# Progress table: distance to the site's neighbours and change in volume per atom of indium-doped crystals that contain sulfur

In this round I calculated distance to the site's neighbours and change in volume per atom for 9 indium-doped crystals that contain sulfur using VASP 6.6.1 with PBE+D3(BJ), and I list the values here.

```
crystal,crystal structure,defect,mean distance to neighbours (Å),change in volume (%)
ReMo3S8,Pmm2,"In-doped, cell of 24 atoms",2.541,2.8
ReWMo2S8,Pmm2,"In-doped, cell of 24 atoms",2.536,3.2
SnS2,CdI2 type,"In-doped, cell of 27 atoms",2.626,-2.1
WMoSe3S,P3m1,"In-doped, cell of 24 atoms",2.626,3.4
VMoTe2S2,P-6m2,"In-doped, cell of 24 atoms",2.599,3.7
ZrWS4,P-6m2,"In-doped, cell of 24 atoms",2.603,-0.3
Mo4TeSe3S4,P3m1,"In-doped, cell of 36 atoms",2.839,1.7
MoS2,P6_3/mmc,"In-doped, +1% biaxial strain in the (0001) plane, cell of 24 atoms",2.535,-0.3
TiPtS4,P-3m1,"In-doped, cell of 24 atoms",2.584,0.7
```

I see no clear relation between distance to the site's neighbours and change in volume per atom in this table. Among these results, In-doped SnS2 has the smallest change in volume per atom (−2.1 %) and In-doped VMoTe2S2 the largest change in volume per atom (3.7 %). The mean change in volume per atom differs between the two groups, at 2.4 % for the 6 crystals that contain molybdenum and −0.6 % for all others. The distance to the site's neighbours of In-doped ReWMo2S8, 2.536 Å, is close to that of In-doped MoS2, 2.535 Å. The change in volume per atom is not, since I get 3.2 % and −0.3 %.